# Table of maximum atomic spin moment and band gap for crystals that contain oxygen

Calculations with LDA+U, run in VASP, provide the maximum atomic spin moment and band gap of the 8 crystals that contain oxygen below. The geometries rest on a prior relaxation with r2SCAN, a different method from the one used for the values.

| crystal | structure | max. spin moment of an atom (μB) | band gap (eV) |
|---|---|---|---|
| NiRh2O4 | spinel | 1.500 | 0.00 |
| SrCaRu2O6 | Imm2 | 0.713 | 0.00 |
| Sr2TiRuO6 | P4/mmm | 0.119 | 0.00 |
| La2NiO4 | I4/mmm | 1.772 | 0.58 |
| CaMnO3 | cubic perovskite | 2.875 | 0.59 |
| NbCrO4 | I-4m2 | 2.956 | 0.74 |
| Na4FeO3 | Cc | 3.678 | 1.11 |
| Sr2NiWO6 | Fm-3m | 1.780 | 2.74 |

The table places Na4FeO3 at the top in maximum atomic spin moment with 3.678 μB and Sr2TiRuO6 at the bottom with 0.119 μB. In most pairs of crystals, the one with the larger maximum atomic spin moment also has the larger band gap. NbCrO4 runs against this trend. Its maximum atomic spin moment is larger than that of Sr2NiWO6 (2.956 μB against 1.780 μB), yet its band gap is smaller (0.74 eV against 2.74 eV). La2NiO4 and Sr2NiWO6 have nearly the same maximum atomic spin moment (1.772 μB and 1.780 μB) but clearly different band gaps (0.58 eV and 2.74 eV).